Calculated ionisation energy and band gap across films with (100) faces

We calculated the ionisation energy and band gap of 12 films with (100) faces. The method was PBE+D4, and the program was CP2K. The results fill the table below. Before these calculations, the structures had been relaxed with PBEsol.

| crystal | crystal structure | film | ionisation energy (eV) | band gap (eV) |
|---|---|---|---|---|
| SiO2(100) | Pna2_1 | 5.1 Å | 8.653 | 6.758 |
| CsCNO(100) | Pnma | 11.7 Å | 5.769 | 4.446 |
| CsSrBr3(100) | Pnma | 16.8 Å | 6.594 | 4.164 |
| Zn3SeS2(100) | Imm2 | 7.7 Å | 5.928 | 2.346 |
| Ga2O3(100) | C2/m | 6.0 Å | 7.037 | 2.262 |
| Al5As3P2(100) | Imm2 | 4.0 Å | 5.962 | 2.110 |
| Cd3Hg2Te5(100) | I-4m2 | 4.6 Å | 5.170 | 1.835 |
| Ga3In3As5P(100) | – | 12 Å, P at the surface | 5.128 | 0.953 |
| AlGa4As5(100) | I-4 | 13.5 Å | 4.908 | 0.841 |
| In3AsP2(100) | I-4m2 | 6.3 Å | 5.121 | 0.483 |
| CsAg3S2(100) | C2/m | 21.9 Å | 3.961 | 0.466 |
| Sr4Sb2O(100) | I4/mmm | 9.9 Å | 2.707 | 0.434 |

The ionisation energy ranges from 2.707 eV for Sr4Sb2O(100) up to 8.653 eV for SiO2(100). Sort the crystals by band gap, and the ionisation energy mostly climbs along with it. CsCNO(100) and Ga2O3(100) go against the trend. The band gap is 4.446 eV for CsCNO(100) and 2.262 eV for Ga2O3(100). But the ionisation energy is 5.769 eV for CsCNO(100) and 7.037 eV for Ga2O3(100), so it is lower for CsCNO(100).